## Table of band gaps for crystals that contain calcium

We have now calculated the band gaps for 8 crystals that contain calcium, using HSE06 in the unnamed code, and the results are collected in the table. For the geometry, we relied on structures relaxed earlier with r2SCAN. Unlike the other columns, the mean atomic mass comes straight from the formula rather than from the calculations.

```
crystal	structure	band gap (eV)	mean atomic mass (u)
CaCuAuSn2	P-1	0.00	108
Ca3SiO	Imma	0.58	33
Ca3SiS	Imma	1.09	36
Ca2CuO3	Immm	0.00	32
CaF2	P-62m	9.37	26
CaCuAuSn2	Cm	0.00	108
CaRu4Sn6	I-42m	0.00	105
CaO2	I4/mmm	5.04	24
```

The 3 crystals that contain tin have a mean band gap of 0.00 eV, compared with 3.22 eV for the rest. On the whole, the mean atomic mass goes down as the band gap goes up, although some crystals may not fit the trend. Compare Ca3SiS with Ca2CuO3. The band gap is larger for Ca3SiS (1.09 eV against 0.00 eV), but the mean atomic mass of Ca3SiS is higher (36 u against 32 u).